Calculated net spin moment per atom, mean nearest-neighbour distance and density of crystals of three elements

Listed here are net spin moment per atom, mean nearest-neighbour distance and density for 6 crystals of three elements. The values were obtained from calculations with r2SCAN in the unnamed code.

| crystal | structure | net moment per atom (μB) | mean nearest-neighbour distance (Å) | density (g/cm³) |
|---|---|---|---|---|
| KGdTe2 | R-3m | 1.8 | 3.2319 | 5.2 |
| KDyTe2 | R-3m | 1.2 | 3.2200 | 5.3 |
| NdSiO | R-3m | 0.0 | 2.3527 | 5.5 |
| Ti3CrN4 | Pm-3m | 0.3 | 2.1062 | 5.6 |
| TiCrN2 | P4/mmm | 0.6 | 2.0887 | 5.8 |
| Ce2CuO4 | I4/mmm | 0.2 | 2.1937 | 7.2 |

Of the listed crystals, KGdTe2 has the largest mean nearest-neighbour distance, at 3.2319 Å, and TiCrN2 the smallest, at 2.0887 Å. Where the density is higher, the mean nearest-neighbour distance is usually smaller. Not all crystals follow this pattern. For Ce2CuO4, the density is 7.2 g/cm³ and thus higher than the 5.6 g/cm³ of Ti3CrN4, while the mean nearest-neighbour distance of Ce2CuO4 (2.1937 Å) is larger than that of Ti3CrN4 (2.1062 Å).